Listed below are 11 films that contain magnesium with their electron affinity, band gap, ionisation energy and surface energy. All values were computed with PBEsol using VASP 6.6.1.

| crystal | crystal structure | film | electron affinity (eV) | band gap (eV) | ionisation energy (eV) | surface energy (J/m²) |
|---|---|---|---|---|---|---|
| MgGeAs2(110) | I-42d | 6.3 Å | 4.723 | 0.398 | 5.12 | 0.66 |
| MgSnAs2(11-20) | R3m | 8.6 Å | 4.540 | 0.587 | 5.13 | 0.53 |
| MgGeO3(100) | Pnma | 7.7 Å | 4.495 | 2.030 | 6.53 | 1.46 |
| MgCd3S4(010) | P2_1/m | 3.8 Å | 4.247 | 1.225 | 5.47 | 0.56 |
| MgZn3HgS5(11-20) | R3m | 7.8 Å | 4.005 | 1.926 | 5.93 | 0.42 |
| MgTiIn2N4(11-20) | P-6m2 | 7.0 Å | 3.887 | 0.803 | 4.69 | 1.27 |
| MgCd4Se5(100) | I-4m2 | 4.3 Å | 3.806 | 2.009 | 5.82 | 0.32 |
| Mg3Se2S(10-10) | P-3m1 | 9.8 Å | 3.707 | 0.577 | 4.28 | 1.11 |
| MgS(11-20) | wurtzite | 10.1 Å | 3.096 | 3.378 | 6.47 | 0.61 |
| MgSnO2(010) | P2_1/m | 7.1 Å | 2.907 | 1.718 | 4.63 | 0.79 |
| MgZnHF3(110) | Cmcm | 9.0 Å | 2.545 | 5.158 | 7.70 | 0.57 |

Of all entries, MgZnHF3(110) has the highest ionisation energy, at 7.70 eV. Mg3Se2S(10-10) has the lowest, at 4.28 eV. A higher ionisation energy generally goes with a larger band gap. The trend does not hold for MgSnAs2(11-20) against MgSnO2(010). Although MgSnAs2(11-20) has a higher ionisation energy, 5.13 eV compared with 4.63 eV, its band gap of 0.587 eV is smaller than the 1.718 eV of MgSnO2(010).